**Volume per atom and minimum direct gap for crystals that contain phosphorus: calculated values**

The table below lists volume per atom and minimum direct gap for 8 crystals that contain phosphorus, all calculated with PBE+D4 in CP2K.

| crystal | volume per atom (Å³) | minimum direct gap (eV) |
|---|---|---|
| AlGa3As2P2 (Cm) | 21.529 | 1.2 |
| Al3GaInP5 (Imm2) | 21.256 | 1.5 |
| Al2Ga2As3P (Cm) | 22.196 | 1.1 |
| AlGa2As2P (I-4m2) | 21.979 | 1.3 |
| Al4SbAsP2 (R3m) | 22.936 | 0.7 |
| Al2AsP (R3m) | 21.499 | 2.2 |
| Ga4As3P (P3m1) | 22.235 | 0.6 |
| AlGa4As3P2 (R3m) | 21.768 | 0.8 |

Of all entries, Al2AsP has the largest minimum direct gap, at 2.2 eV, and Ga4As3P the smallest, at 0.6 eV. For most of these crystals, a larger volume per atom goes along with a smaller minimum direct gap. Look at Al2Ga2As3P and AlGa4As3P2 to see that the rule is not strict: Al2Ga2As3P has a larger volume per atom (22.196 Å³ against 21.768 Å³), but a larger minimum direct gap (1.1 eV against 0.8 eV). AlGa3As2P2 and Al2AsP have nearly the same volume per atom (21.529 Å³ and 21.499 Å³), but clearly different minimum direct gaps: 1.2 eV against 2.2 eV.